Films that contain lanthanum: surface energy and mean nearest-neighbour distance

For 20 films that contain lanthanum, the surface energy and mean nearest-neighbour distance were calculated in MACE with MACE-MPA-0. The results are tabulated here.

\begin{tabular}{lrrrr}
\hline
crystal & crystal structure & film & surface energy (J/m²) & mean nearest-neighbour distance (Å) \\
\hline
LaC2(100) & I4/mmm & 9.7 Å & 1.137 & 1.74 \\
LaTaSi2O8(100) & I-4m2 & 3.4 Å & 0.780 & 1.74 \\
CaLaAlO4(100) & I4mm & 5.6 Å & 1.381 & 2.01 \\
LaSbO4(100) & Pbcn & 8.1 Å & 1.245 & 2.04 \\
La3LuO6(11-20) & P3m1 & 3.9 Å & 0.926 & 2.21 \\
LaSO(110) & Cmce & 10.7 Å & 0.878 & 2.23 \\
La3YO6(010) & Cm & 7.7 Å & 0.975 & 2.27 \\
La2O3(10-11) & P-3m1 & 11.8 Å & 1.068 & 2.30 \\
LaLuN2(110) & P4/mmm & 12.4 Å & 0.483 & 2.38 \\
LaFePtSi2(100) & I-4m2 & 4.1 Å & 1.463 & 2.41 \\
LaNi2As2(100) & P4/nmm & 8.4 Å & 0.924 & 2.49 \\
LaOs2Si2(100) & I4/mmm & 4.2 Å & 1.922 & 2.51 \\
LaFe2Ge2(100) & I4/mmm & 10.2 Å & 1.321 & 2.51 \\
LaMnFeGe2(100) & I-4m2 & 6.2 Å & 1.319 & 2.52 \\
La2CdRh2(100) & P4/mbm & 3.8 Å & 0.811 & 2.65 \\
LaZnPd2(10-10) & P6\_3/mmc & 11.4 Å & 1.241 & 2.72 \\
LaSe(110) & rock salt & 4.3 Å & 0.834 & 2.91 \\
La3PTe2(110) & I4/mmm & 6.3 Å & 0.423 & 2.98 \\
LaSb(110) & rock salt & 6.8 Å & 0.939 & 3.23 \\
LaHg(110) & CsCl type & 8.3 Å & 0.637 & 3.35 \\
\hline
\end{tabular}

Across these crystals, the mean nearest-neighbour distance does not follow the surface energy in any clear way.